### Table of density and lattice parameter a for crystals with the cubic perovskite structure

The density and lattice parameter a given here for 17 crystals with the cubic perovskite structure are calculated values, obtained with PET-OMAD-S in UPET 0.3.1.

\begin{tabular}{lrr}
\hline
crystal & density (g/cm³) & a (Å) \\
\hline
NaPbI3 & 4.2 & 6.207 \\
KSnI3 & 3.9 & 6.097 \\
KPbCl3 & 3.3 & 5.598 \\
CsHgBr3 & 5.6 & 5.532 \\
CsCdBr3 & 4.9 & 5.483 \\
KHgCl3 & 4.0 & 5.219 \\
CsCaH3 & 3.1 & 4.539 \\
CsCdF3 & 5.6 & 4.464 \\
RbCdF3 & 4.9 & 4.417 \\
KCdF3 & 4.1 & 4.391 \\
BaPbO3 & 8.2 & 4.296 \\
NbPbO3 & 8.7 & 4.045 \\
RbTaO3 & 8.0 & 4.023 \\
MgTlH3 & 6.1 & 3.975 \\
BaTiO3 & 6.2 & 3.974 \\
PbTiO3 & 8.4 & 3.920 \\
SiPbO3 & 9.2 & 3.707 \\
\hline
\end{tabular}

Values of density extend from 3.1 g/cm³, calculated for CsCaH3, up to 9.2 g/cm³, calculated for SiPbO3. Crystals with a higher density tend to have a smaller lattice parameter a. An exception is formed by NaPbI3 and CsCaH3: NaPbI3 has the higher density (4.2 g/cm³ against 3.1 g/cm³), yet its lattice parameter a is larger (6.207 Å against 4.539 Å). Averaged over the 6 crystals that contain oxygen, the density is 8.1 g/cm³, compared with 4.5 g/cm³ for the rest of the table.